# Table of minimum direct gaps for crystals that contain arsenic

Below are the minimum direct gaps of 9 crystals that contain arsenic. The calculations used HSE03 as implemented in the unnamed code. Before the calculations, each structure was relaxed using PBE. No calculation is needed for the mean atomic mass, since the formula determines it.

```
crystal,structure,minimum direct gap (eV),mean atomic mass (u)
Al2In3As5,R3m,0.74,77.30
AlSb2AsP2,P3m1,1.16,67.90
AlIn2AsP2,P3m1,1.10,65.58
Al2SbAs,R3m,0.91,62.66
Ga5As2P3,R3m,1.58,59.14
AlGa2AsP2,P3m1,1.88,50.55
ScAsO4,I-4,6.09,30.65
AlAsO4,I-4,6.01,27.65
BAsO4,I-4,6.60,24.95
```

The mean atomic mass and the minimum direct gap tend to move in opposite directions: a higher mean atomic mass usually comes with a smaller minimum direct gap. The tendency does not hold for AlSb2AsP2 and Al2SbAs. Although AlSb2AsP2 has a higher mean atomic mass (67.90 u against 62.66 u), its minimum direct gap of 1.16 eV is larger than the 0.91 eV of Al2SbAs. The calculations do not tell us if every crystal here can be made. Some of them have not been made and exist only on paper.